## Table of density of states near the Fermi level and formation energy for crystals that contain titanium

Below are the density of states near the Fermi level and formation energy of 11 crystals that contain titanium. They were calculated with PBEsol. The program was GPAW 26.7.0. The formula of each crystal gives its mean atomic mass. No calculation is involved in that value.

```
crystal	structure	DOS within 0.2 eV of the Fermi level (states/eV per atom)	mean atomic mass (u)	formation energy (eV/atom)
TiSn2BiO6	Fm-3m	0.203	59	-1.478
Zr3TiSi4	Pm	0.283	54	-0.962
La2TiNiS6	Fm-3m	0.315	58	-1.414
Ti2VC3	Immm	0.331	30	-0.771
HfTiTa2N4	P2/m	0.383	81	-1.493
TiZnTe4	P2/m	0.433	104	-0.330
Ti2NiCN2	P3m1	0.507	32	-0.834
TiNbCu2	P4mm	0.544	67	-0.013
TiNbAl2Rh4	Pmm2	0.716	76	-0.623
Ti3AlRh4	Im-3m	1.192	73	-0.819
TiNb3	P2/m	1.538	82	0.011
```

No crystal in the table has a formation energy above that of TiNb3, which is 0.011 eV/atom. None has a formation energy below that of HfTiTa2N4, which is −1.493 eV/atom. In most cases, the crystal with the higher density of states near the Fermi level also has the higher formation energy.

Compare HfTiTa2N4 with Zr3TiSi4. The density of states near the Fermi level is higher for HfTiTa2N4 (0.383 states/eV per atom against 0.283 states/eV per atom). The formation energy is lower for HfTiTa2N4 (−1.493 eV/atom against −0.962 eV/atom). This runs against the tendency. The mean formation energy is −0.208 eV/atom for the 3 crystals that contain niobium. It is −1.013 eV/atom for all other crystals.